Films with (11-20) faces with their calculated work function, density of states near the Fermi level, mean nearest-neighbour distance and surface energy

This table gives calculated work function, density of states near the Fermi level, mean nearest-neighbour distance and surface energy for 10 films with (11-20) faces. The method is PBE, and the calculations were done in Quantum ESPRESSO.

```
crystal           crystal structure   film  work function (eV)  DOS within 0.2 eV of the Fermi level (states/eV per atom)  mean nearest-neighbour distance (Å)  surface energy (J/m²)
CoNiAs2(11-20)                P-3m1  7.2 Å                4.96                                                        0.6                               2.3289                   0.98
MnCoGe(11-20)              P6_3/mmc  8.2 Å                4.63                                                        0.8                               2.4089                   1.59
RhRu(11-20)                    R-3m  4.0 Å                4.45                                                        1.6                               2.5230                   2.60
MnCu(11-20)                    R-3m  9.0 Å                4.06                                                        0.8                               2.5553                   1.57
NbVCN(11-20)                   P3m1  7.3 Å                3.94                                                        0.8                               2.0248                   2.54
TaNbCN(11-20)                   R3m  7.9 Å                3.86                                                        0.4                               2.0966                   2.70
ScV2BrN2(11-20)               P-6m2  6.2 Å                3.55                                                        0.7                               2.0452                   0.60
TiMoC(11-20)                   P3m1  7.5 Å                3.53                                                        0.8                               2.0571                   2.98
ZrTiN2(11-20)                 P-6m2  4.6 Å                3.48                                                        0.7                               2.0205                   2.39
ZrHfTi2N4(11-20)               R-3m  7.8 Å                3.08                                                        0.5                               2.0720                   2.61
```

The mean nearest-neighbour distance is largest for MnCu(11-20), at 2.5553 Å, and smallest for ZrTiN2(11-20), at 2.0205 Å. The work function mostly follows the mean nearest-neighbour distance. A larger mean nearest-neighbour distance usually comes with a larger work function. MnCu(11-20) and CoNiAs2(11-20) go against this. Although MnCu(11-20) has the larger mean nearest-neighbour distance of the two (2.5553 Å and 2.3289 Å), its work function of 4.06 eV is smaller than the 4.96 eV of CoNiAs2(11-20). ZrHfTi2N4(11-20) and NbVCN(11-20) also go against the tendency. ZrHfTi2N4(11-20) has the larger mean nearest-neighbour distance (2.0720 Å against 2.0248 Å), yet its work function is smaller than that of NbVCN(11-20): 3.08 eV against 3.94 eV.